Each row of the table is one of 8 magnesium-doped crystals that contain selenium. The columns hold gap between filled and empty levels and distance to the site's neighbours. These were obtained from calculations with PBE in VASP.

```
crystal     crystal structure                                                              defect  gap between filled and empty levels (eV)  mean distance to neighbours (Å)
Cu2ZnSnSe4                I-4                                          Mg-doped, cell of 32 atoms                                      0.00                             2.59
BiSbTe2Se                   –                                   Mg-doped, sheet, cell of 20 atoms                                      0.00                             2.91
NaTiCu3Se4              P-43m                                          Mg-doped, cell of 36 atoms                                      0.00                             2.60
GaInSeS                     –                                   Mg-doped, sheet, cell of 36 atoms                                      0.38                             2.57
CdSe                 wurtzite                                          Mg-doped, cell of 36 atoms                                      0.64                             2.61
Zn3CdSe4                P-43m                                          Mg-doped, cell of 32 atoms                                      1.03                             2.57
ZnSe                 wurtzite                                          Mg-doped, cell of 36 atoms                                      1.24                             2.57
Zn2SeS                   P3m1  Mg-doped, +3% biaxial strain in the (0001) plane, cell of 36 atoms                                      1.41                             2.54
```

The distance to the site's neighbours and the gap between filled and empty levels mostly move in opposite directions. Where the distance to the site's neighbours is larger, the gap between filled and empty levels is usually smaller. The tendency does not hold for every pair. For Mg-doped CdSe, the distance to the site's neighbours is larger than for Mg-doped Cu2ZnSnSe4 (2.61 Å and 2.59 Å), but the gap between filled and empty levels is larger (0.64 eV and 0.00 eV).